The table lists maximum shift of a host atom and outward shift of the neighbours for 9 point defects in crystals that contain germanium. All values were calculated with Tersoff in LAMMPS 22 Jul 2025.

```
crystal  crystal structure                                                                                         defect  max. shift of a host atom (Å)  mean outward shift of neighbours (Å)
Si11Ge                Pmm2                                                     Si vacancy (site 5 of 7), cell of 23 atoms                            0.3                                 0.198
Si5Ge3                P3m1                                                     Si vacancy (site 3 of 5), cell of 31 atoms                            0.2                                 0.140
SiGe3                 P3m1                                                     Ge vacancy (site 6 of 9), cell of 47 atoms                            0.2                                 0.101
SiGe                  Amm2  Ge vacancy (next to 2 Ge and 2 Si), −1.2% biaxial strain in the (100) plane, cell of 31 atoms                            0.2                                 0.149
SiGe7                 Amm2                                                                   Si vacancy, cell of 31 atoms                            0.1                                 0.143
Si13Ge3                R3m                                              Si-on-Ge antisite (site 3 of 3), cell of 32 atoms                            0.0                                −0.031
Si9Ge                  R3m                                              Ge-on-Si antisite (site 3 of 9), cell of 30 atoms                            0.0                                 0.034
Si4Ge                 Imma                                                            Si-on-Ge antisite, cell of 30 atoms                            0.0                                −0.034
Si2Ge                I-4m2                                             Ge-on-Si antisite (next to 4 Si), cell of 30 atoms                            0.0                                 0.034
```

For the Si vacancy in Si11Ge, the outward shift of the neighbours is 0.198 Å. No other crystal in the table reaches this value. At the other end, the Si-on-Ge antisite in Si4Ge has the smallest outward shift of the neighbours, −0.034 Å. As a rule, the outward shift of the neighbours is larger in crystals whose maximum shift of a host atom is larger. The tendency does not hold for every pair. For the Ge vacancy in SiGe3, the maximum shift of a host atom is larger than for the Si vacancy in SiGe7 (0.2 Å and 0.1 Å), but the outward shift of the neighbours is smaller (0.101 Å and 0.143 Å).